Hydrogen interstitials: gap between filled and empty levels and maximum atomic spin moment

For 7 hydrogen interstitials, the gap between filled and empty levels and maximum atomic spin moment were calculated with PBEsol, using CP2K, and the results are collected in the table. Before these calculations, the crystal structures had been relaxed with r2SCAN.

| crystal | crystal structure | defect | gap between filled and empty levels (eV) | max. spin moment of an atom (μB) |
|---|---|---|---|---|
| AgCNO | R3m | H interstitial, cell of 33 atoms | 0.190 | 0.5 |
| MgSiAs2O8 | Amm2 | H interstitial, cell of 25 atoms | 0.131 | 0.4 |
| Cu2O | Pn-3m | H interstitial, cell of 25 atoms | 0.000 | 0.2 |
| LiSi2N3 | Cmc2_1 | H interstitial, cell of 37 atoms | 0.740 | 0.5 |
| HfTiO4 | Pc | H interstitial, cell of 25 atoms | 0.255 | 0.5 |
| CrPb2O5 | C2/m | H interstitial, cell of 33 atoms | 0.290 | 0.9 |
| KCrO2 | C2/m | H interstitial, cell of 33 atoms | 0.870 | 3.6 |

As a rule, where the maximum atomic spin moment is larger, the gap between filled and empty levels is larger too. The H interstitial in CrPb2O5 and the H interstitial in LiSi2N3 go against this tendency: the H interstitial in CrPb2O5 has the larger maximum atomic spin moment (0.9 μB against 0.5 μB), yet its gap between filled and empty levels is smaller, 0.290 eV against 0.740 eV. The largest maximum atomic spin moment in this set belongs to the H interstitial in KCrO2 (3.6 μB) and the smallest to the H interstitial in Cu2O (0.2 μB).